This entry covers 12 crystals of space group P-43m. Their volume per atom, density and formation energy come from PET-MAD-S 1.6 calculations run in UPET. The column for the mean atomic mass is taken from the formula rather than from the calculations.

```
crystal,volume per atom (Å³),density (g/cm³),formation energy (eV/atom),mean atomic mass (u)
Ti3AlN4,11.65,4.0,-1.5332,28
Mg3As2P4,22.01,2.9,-0.1462,39
VCu3S4,19.69,3.9,-0.7377,46
Cu4IBr3,23.71,5.4,-0.3914,78
Cu4I3Br,26.05,5.7,-0.3332,89
Mg4SnN4,12.99,3.9,-0.4535,30
Y3AlN4,16.03,4.5,-1.5521,44
Ge5C3,14.35,5.8,0.5917,50
Si3Ge4Sn,23.09,4.4,0.0543,62
Al3GaSb4,29.42,4.5,-0.2512,80
BaNaGa3P4,26.02,3.5,-0.2109,55
LiAlH4,10.84,1.0,-0.1101,6
```

The largest volume per atom belongs to Al3GaSb4, and the smallest to LiAlH4. Crystals with a higher mean atomic mass mostly have a larger volume per atom as well. Ge5C3 does not fit this tendency. Its mean atomic mass is higher than that of Mg3As2P4 (50 u against 39 u), yet its volume per atom is smaller (14.35 Å³ against 22.01 Å³). Splitting the table helps here: 3 crystals contain nitrogen, with a mean volume per atom of 13.56 Å³, against 21.69 Å³ for the others.